Point defects in crystals that contain bismuth: defect formation energy and maximum shift of a host atom

The table lists defect formation energy and maximum shift of a host atom for 8 point defects in crystals that contain bismuth, calculated with PET-OMAD-S+D3(BJ) in UPET.

\begin{tabular}{lrrrr}
\hline
crystal & crystal structure & defect & defect formation energy (eV) & max. shift of a host atom (Å) \\
\hline
PbBi4Te7 & P-3m1 & Te vacancy (site 3 of 4), cell of 35 atoms & 1.614 & 0.284 \\
Bi6TeSe5 & P3m1 & Se vacancy (site 5 of 5), cell of 35 atoms & 1.506 & 0.225 \\
SnBiSbTe4 & – & Te vacancy (next to 3 Sb and 3 Sn), sheet, cell of 27 atoms & 1.767 & 0.478 \\
BiSbTe2Se & R3m & Te interstitial, cell of 36 atoms & 2.150 & 1.586 \\
Bi3Te2Se & P3m1 & Se-on-Te antisite (site 4 of 4), cell of 36 atoms & -0.262 & 0.100 \\
BiSb3Te4S2 & R3m & Bi-on-Te antisite (site 3 of 4), cell of 30 atoms & 0.829 & 0.099 \\
BiSb3Te5Se & Cm & Te vacancy (site 2 of 5), cell of 29 atoms & 1.538 & 0.177 \\
BiSb3Te6 & R3m & Te vacancy (site 4 of 6), cell of 29 atoms & 1.469 & 0.175 \\
\hline
\end{tabular}

The largest maximum shift of a host atom in the table belongs to the Te interstitial in BiSbTe2Se (1.586 Å), the smallest to the Bi-on-Te antisite in BiSb3Te4S2 (0.099 Å). As a rule, the defect formation energy is higher in crystals whose maximum shift of a host atom is larger. The Se vacancy in Bi6TeSe5 and the Te vacancy in BiSb3Te5Se go against this tendency. The Se vacancy in Bi6TeSe5 has the larger maximum shift of a host atom (0.225 Å against 0.177 Å), yet its defect formation energy is lower: 1.506 eV against 1.538 eV. The defects are treated as neutral, with energies for atom exchange against the pure elements.